This table lists 7 crystals of space group P4/nmm that contain selenium together with their shear modulus, elastic constant C12 and elastic constant C33, each computed with PET-MAD-S 1.6 as implemented in UPET. These calculations give no indication of whether each crystal can be synthesised, and some of them have so far been proposed only on paper.

| crystal | shear modulus (GPa) | C12 (GPa) | C33 (GPa) |
|---|---|---|---|
| SrAgSeCl | 19.04 | 26.6 | 54.45 |
| NaAgSe | 16.81 | 17.4 | 63.44 |
| HfSiSe | 60.26 | 71.2 | 64.26 |
| WSe3 | 14.02 | 71.3 | 12.77 |
| SrAgHSe | 24.79 | 26.3 | 59.03 |
| ZrSiSe | 68.25 | 64.2 | 96.36 |
| SrAgSeBr | 13.35 | 27.8 | 43.10 |

In broad terms, the elastic constant C33 tends to be higher where the shear modulus is higher. Comparing SrAgSeCl with NaAgSe illustrates a departure from the trend. With a shear modulus of 19.04 GPa against 16.81 GPa, SrAgSeCl might be expected to follow the pattern, yet its elastic constant C33 of 54.45 GPa is lower than the 63.44 GPa found for NaAgSe. The shear modulus is highest for ZrSiSe, at 68.25 GPa, and lowest for SrAgSeBr, at 13.35 GPa. Averaged over the 4 crystals that contain silver, the shear modulus is 18.50 GPa. For the other crystals the mean is 47.51 GPa.